Minimum direct gap and electron affinity for a set of films with (11-20) faces that contain germanium

The following table covers 10 films with (11-20) faces that contain germanium. The minimum direct gap and electron affinity given there were calculated in CP2K 2026.2 with PBE. The structures were not relaxed in these calculations but had been relaxed with PBEsol before.

```
crystal	crystal structure	film	minimum direct gap (eV)	electron affinity (eV)
Si2Ge(11-20)	P3m1	5.9 Å, H-capped	1.556	3.021
SiGe2Sn(11-20)	R3m	4.1 Å, H-capped	2.084	3.068
SiGe2(11-20)	P3m1	7.9 Å, H-capped	1.220	3.304
SiGe(11-20)	R-3m	7.9 Å, H-capped	1.261	3.359
Si3Ge(11-20)	R3m	9.7 Å, H-capped	1.165	3.468
SiGe3(11-20)	P3m1	11.8 Å, H-capped	1.102	3.516
GeSnTe2(11-20)	R3m	4.3 Å	0.469	3.658
Ge4SnTe4Se(11-20)	R3m	6.3 Å	0.543	4.210
Si2GeC(11-20)	P3m1	3.4 Å	0.585	4.336
ZnGeN2(11-20)	P3m1	6.4 Å	0.526	4.849
```

There is a general tendency for the minimum direct gap to be smaller where the electron affinity is larger. An exception can be seen in Si2GeC(11-20), whose electron affinity (4.336 eV) is larger than that of GeSnTe2(11-20) (3.658 eV), while its minimum direct gap (0.585 eV) is larger than that of GeSnTe2(11-20) (0.469 eV). The 7 crystals that contain silicon have a mean electron affinity of 3.439 eV, the others one of 4.239 eV. The electron affinity ranges from 3.021 eV for Si2Ge(11-20) to 4.849 eV for ZnGeN2(11-20).